# Calculated density, mean nearest-neighbour distance and formation energy of crystals of three elements

For 20 crystals of three elements, the table gives the density, mean nearest-neighbour distance and formation energy, as calculated with PET-OMAD-S in UPET. The mean atomic mass is not a calculated result. It follows from the formula.

```
crystal,density (g/cm³),mean nearest-neighbour distance (Å),formation energy (eV/atom),mean atomic mass (u)
GeSn4C (P3m1),6.03,2.410,0.4946,93.25
B4Sb3P (Cm),5.68,2.105,0.2581,54.94
Ge7SnSb4 (P2),6.92,2.758,0.1647,92.85
GeSiC2 (P3m1),4.66,1.915,0.0667,31.18
Sn3SbAs2 (Immm),6.97,2.855,-0.0592,104.62
VZn2Au (P4/mmm),11.02,2.686,-0.0657,94.67
AlGa4Sb5 (Imm2),5.30,2.647,-0.1216,91.47
AlPtMo6 (Pm-3),11.00,2.496,-0.2185,99.72
GeSn3Te4 (R3m),6.48,2.963,-0.2330,117.39
Ba3SrSi8 (Cmmm),4.18,2.708,-0.3901,60.36
Al5GaAs6 (P31m),3.96,2.455,-0.4061,54.51
MgGeN2 (P3m1),4.33,1.876,-0.4922,31.24
CuInS2 (I-42d),4.85,2.333,-0.5096,60.62
Cd4SeS3 (R-3m),6.37,2.721,-0.5220,78.10
Ti3VSi4 (Pmmm),4.62,2.556,-0.5514,38.36
RbK3Se2 (P6/mmm),2.54,3.415,-0.8162,60.12
NaLiSe2 (P3m1),3.57,2.653,-0.8205,46.97
AlGa2N3 (Cmc2_1),5.21,1.908,-0.9054,34.74
SrPtAs (P6_3/mmc),8.53,2.739,-0.9805,119.21
Al2B3N5 (Imm2),3.44,1.636,-1.1525,15.64
```

Range of the mean nearest-neighbour distance: from 1.636 Å for Al2B3N5 to 3.415 Å for RbK3Se2. Crystals with a larger mean nearest-neighbour distance mostly have a higher mean atomic mass as well. An exception: the mean nearest-neighbour distance of RbK3Se2 is larger than that of AlPtMo6 (3.415 Å against 2.496 Å), but its mean atomic mass is lower (60.12 u against 99.72 u).